Table of maximum gap near the Fermi level and maximum atomic spin moment for point defects in crystals that contain boron

For 7 point defects in crystals that contain boron, the maximum gap near the Fermi level and maximum atomic spin moment were calculated with LAK using VASP. The results are given in the table. All crystal structures were relaxed beforehand with r2SCAN.

```
crystal   crystal structure                                     defect  max. gap near the Fermi level (eV)  max. spin moment of an atom (μB)
NaMgBO3                C2/c                                   16.7% Ge                                 1.9                              0.34
BaTiB2O6                R-3                 Sb-doped, cell of 40 atoms                                 2.5                              0.29
AlBN2                  P3m1                B vacancy, cell of 35 atoms                                 3.7                              0.54
KNa2BN2              I4/mmm                 Pb-doped, cell of 30 atoms                                 1.3                              0.42
B6P                    R-3m                  S-doped, cell of 28 atoms                                 1.1                              0.37
B6P5N                    Cm  P vacancy (site 3 of 3), cell of 35 atoms                                 0.7                              0.26
BPO4                    I-4                                     20% Zn                                 6.7                              0.13
```

Of the crystals in the table, the B vacancy in AlBN2 has the largest maximum atomic spin moment (0.54 μB) and BPO4 with 20% Zn the smallest maximum atomic spin moment (0.13 μB). Sorting the crystals by maximum atomic spin moment does not produce any clear ordering in maximum gap near the Fermi level.